## Density of states near the Fermi level and Fermi velocity of crystals of two elements

Listed below are 13 crystals of two elements. Their density of states near the Fermi level and Fermi velocity were calculated in GPAW with SCAN. Geometries come from a relaxation with PBEsol. Mean atomic mass: from the formula, not from the calculations.

\begin{tabular}{lrrr}
\hline
crystal & DOS within 0.2 eV of the Fermi level (states/eV per atom) & mean atomic mass (u) & mean Fermi velocity (×10⁵ m/s) \\
\hline
NiW3 (Cu3Au type) & 0.72 & 153 & 5.52 \\
LuY (R-3m) & 1.40 & 132 & 3.41 \\
CoPd (CsCl type) & 0.73 & 83 & 4.30 \\
NiSi (CsCl type) & 0.24 & 43 & 7.28 \\
CoOs (CsCl type) & 0.76 & 125 & 5.84 \\
ZrC (R-3m) & 0.54 & 52 & 2.20 \\
MgAu (CsCl type) & 0.26 & 111 & 13.78 \\
FePd (R-3m) & 0.80 & 81 & 4.21 \\
AuPd (R-3m) & 0.60 & 152 & 5.41 \\
AgAu (P4/mmm) & 0.22 & 152 & 12.56 \\
SiGe (I-4m2) & 0.34 & 50 & 13.89 \\
PtSn2 (fluorite) & 0.30 & 144 & 9.16 \\
NbC (P6\_3/mmc) & 0.43 & 52 & 6.25 \\
\hline
\end{tabular}

LuY has the highest density of states near the Fermi level (1.40 states/eV per atom), and AgAu has the lowest density of states near the Fermi level (0.22 states/eV per atom). Where density of states near the Fermi level is higher, Fermi velocity is mostly lower. CoOs and ZrC go against this. CoOs has the higher density of states near the Fermi level (0.76 states/eV per atom against 0.54 states/eV per atom) but a higher Fermi velocity (5.84 ×10⁵ m/s against 2.20 ×10⁵ m/s).